Density of states near the Fermi level and lattice parameter c of crystals of space group P4/nmm that contain arsenic

Computed with PBE (unnamed code): density of states near the Fermi level and lattice parameter c for 9 crystals of space group P4/nmm that contain arsenic.

```
crystal  DOS within 0.2 eV of the Fermi level (states/eV per atom)  c (Å)
CuHgAs                                                        0.34  7.380
WSiAs                                                         0.52  7.724
MoSiAs                                                        0.59  7.769
TaSiAs                                                        0.25  7.928
NbSiAs                                                        0.21  7.957
TmCuAs2                                                       1.87  9.688
ErCuAs2                                                       1.71  9.735
YCuAs2                                                        0.23  9.895
GdCuAs2                                                       0.27  9.946
```

I see no consistent link between the lattice parameter c and the density of states near the Fermi level in these data. The highest density of states near the Fermi level belongs to TmCuAs2 (1.87 states/eV per atom) and the lowest to NbSiAs (0.21 states/eV per atom).